This table summarises the band gap, lattice parameter b and density of 14 crystals of space group P2/m that contain oxygen. Each value comes from a PBE+D3(BJ) calculation run in VASP 6.6.1. With PBE+D3(BJ), calculated band gaps tend to fall below the measured values. Some of the crystals considered here exist only on paper, and the calculations do not show which of them can be made.

| crystal | band gap (eV) | b (Å) | density (g/cm³) |
|---|---|---|---|
| AgBiH4O4 | 1.11 | 3.7611 | 5.708 |
| FeCoO4 | 0.00 | 2.8102 | 4.801 |
| GaAgH4O4 | 0.95 | 3.1697 | 4.452 |
| GeSn3O8 | 1.84 | 3.1485 | 5.879 |
| AuBiH4O4 | 2.20 | 4.3003 | 6.844 |
| AgSbH4O4 | 0.82 | 3.6763 | 4.561 |
| Sc4CCl4O | 0.00 | 3.3688 | 3.356 |
| NbGaO4 | 2.44 | 3.0324 | 5.016 |
| CuBiH4O4 | 0.00 | 3.7398 | 5.610 |
| YAgH4O4 | 1.62 | 3.5984 | 4.146 |
| CaCdH4O4 | 2.67 | 3.5741 | 3.549 |
| LiBiH4O4 | 1.68 | 3.6249 | 4.801 |
| AgAsH4O4 | 0.98 | 3.4031 | 4.180 |
| TaNb3O8 | 0.00 | 2.9788 | 6.696 |

Of the crystals listed, AuBiH4O4 has the highest density (6.844 g/cm³) and Sc4CCl4O the lowest (3.356 g/cm³). Sorting by lattice parameter b does not bring the density into any recognisable order. A steady rise in the density is seen when a single element is taken down its group: AgAsH4O4 4.180 g/cm³, AgSbH4O4 4.561 g/cm³, AgBiH4O4 5.708 g/cm³.